The table below lists the formation energy, band gap and density of 12 crystals of space group Cmcm that contain oxygen, calculated with r2SCAN+rVV10 in the unnamed plane-wave code. The mean atomic mass is listed for reference and follows from the formula, not from any calculation.

| crystal | formation energy (eV/atom) | band gap (eV) | mean atomic mass (u) | density (g/cm³) |
|---|---|---|---|---|
| SrCuSeO | −1.47 | 0.0 | 62 | 5.11 |
| MoO3 | −2.05 | 0.3 | 36 | 4.87 |
| LiTaO3 | −2.75 | 4.3 | 47 | 5.68 |
| AgO2 | 0.35 | 0.0 | 47 | 6.74 |
| Hf3N2O3 | −3.00 | 3.7 | 76 | 9.16 |
| TaAgO3 | −2.07 | 1.8 | 67 | 6.62 |
| SrCuSO | −1.60 | 0.0 | 50 | 4.44 |
| KTaO3 | −2.66 | 4.6 | 54 | 4.52 |
| CaNiO2 | −2.12 | 0.7 | 33 | 4.46 |
| CuO2 | −0.16 | 0.0 | 32 | 5.61 |
| CaCo2O4 | −1.86 | 0.8 | 32 | 5.63 |
| MgCo2O4 | −1.77 | 1.0 | 29 | 5.79 |

The 3 crystals that contain tantalum have a mean band gap of 3.6 eV, the others one of 0.7 eV. In most cases, the crystal with the larger band gap has the lower formation energy. Compare KTaO3 and Hf3N2O3: KTaO3 has a larger band gap, 4.6 eV against 3.7 eV, and still its formation energy of −2.66 eV/atom is higher than the −3.00 eV/atom of Hf3N2O3.